Below are calculated values for 10 crystals of space group I4_1/amd. The table gives the densities, computed with RPBE in VASP 6.6.1. The formula alone gives the mean atomic mass. No calculation was needed for it. RPBE usually gives volumes slightly larger than measured. The densities are then slightly too low.

| crystal | mean atomic mass (u) | density (g/cm³) |
|---|---|---|
| Pt | 195.08 | 18.5 |
| Sn | 118.71 | 6.7 |
| As2Se | 76.27 | 5.6 |
| Ge | 72.63 | 6.1 |
| Mn | 54.94 | 7.7 |
| HfSiO4 | 45.10 | 6.7 |
| ZrSiO4 | 30.55 | 4.4 |
| Si | 28.09 | 3.0 |
| TiO2 | 26.62 | 3.7 |
| Li | 6.94 | 0.6 |

The density ranges from 0.6 g/cm³ for Li to 18.5 g/cm³ for Pt. As a tendency, the mean atomic mass is higher in crystals whose density is higher.

HfSiO4 and As2Se break the tendency. With 6.7 g/cm³, HfSiO4 has a higher density than As2Se, which has 5.6 g/cm³. Yet the mean atomic mass of HfSiO4, 45.10 u, is lower than that of As2Se, 76.27 u. Why is As2Se less dense than HfSiO4? Its atoms are heavier, but they need more space. The volume per atom is 22.6 Å³ for As2Se and 11.2 Å³ for HfSiO4. This explains the result.